In this table you will find 9 point defects in crystals that contain zinc. I computed their distance to the site's neighbours and change in volume per atom with PBEsol, running VASP.

| crystal | crystal structure | defect | mean distance to neighbours (Å) | change in volume (%) |
|---|---|---|---|---|
| ZnNi3 | Cu3Au type | 25% Cu | 2.474 | −0.9 |
| MgZn2Cd3O6 | P3m1 | 25% Cu | 1.990 | −0.5 |
| Mg2Zn3CdTe6 | P3m1 | 4.17% Sb | 2.607 | −0.2 |
| MgZn7O8 | P3m1 | 4.17% N | 1.958 | 0.1 |
| ZnCr2O4 | spinel | F-doped, cell of 28 atoms | 2.123 | 0.9 |
| ZnO | rock salt | 25% H | 2.152 | 2.1 |
| MgZnCdO3 | P3m1 | P-doped, cell of 24 atoms | 2.392 | 5.3 |
| Mg2Zn3O5 | I-4m2 | 20% F | 2.131 | 5.9 |
| ZnGeN2 | P3m1 | 25% Bi | 2.275 | 9.5 |

If we sort the table by distance to the site's neighbours, MgZn7O8 with 4.17% N comes at one end with 1.958 Å and Mg2Zn3CdTe6 with 4.17% Sb at the other with 2.607 Å. If there is a connection between distance to the site's neighbours and change in volume per atom in these crystals, the table does not show it clearly.

If I average the distance to the site's neighbours over the 6 crystals that contain oxygen, I get 2.124 Å. For the rest the mean is 2.452 Å. I would single out F-doped ZnCr2O4 and Mg2Zn3O5 with 20% F: close in distance to the site's neighbours (2.123 Å, 2.131 Å), clearly apart in change in volume per atom (0.9 %, 5.9 %).